All values in the table are calculated results: the layer spacing, mean nearest-neighbour distance and energy above the bulk of 8 sheets that contain tellurium, obtained with PBE+D3(BJ) in GPAW 26.7.0.

\begin{tabular}{lrrrr}
\hline
crystal & form & layer spacing (Å) & mean nearest-neighbour distance (Å) & energy above the bulk (J/m²) \\
\hline
InSbTe3 & 2 layers & 9.80 & 2.972 & 0.483 \\
Bi2TeSeS & 3 layers & 9.63 & 2.942 & 0.459 \\
BiSbTe2S & 3 layers & 9.69 & 2.927 & 0.568 \\
CdPbTe2 & 3 layers & 8.37 & 2.887 & 0.350 \\
TaTe2 & 5 layers & 6.60 & 2.783 & 0.710 \\
NbTeS & 4 layers & 6.36 & 2.572 & 0.644 \\
VTeSe & 4 layers & 6.37 & 2.549 & 0.600 \\
B2TeS2 & 2 layers & 9.57 & 2.043 & 0.465 \\
\hline
\end{tabular}

Most of the time, the crystals whose layer spacing is larger are also the ones whose mean nearest-neighbour distance is larger. This does not hold for B2TeS2 and TaTe2, though: the layer spacing of B2TeS2 is larger (9.57 Å compared with 6.60 Å), yet its mean nearest-neighbour distance is smaller than that of TaTe2 (2.043 Å compared with 2.783 Å). The mean nearest-neighbour distance ranges from 2.043 Å for B2TeS2 up to 2.972 Å for InSbTe3.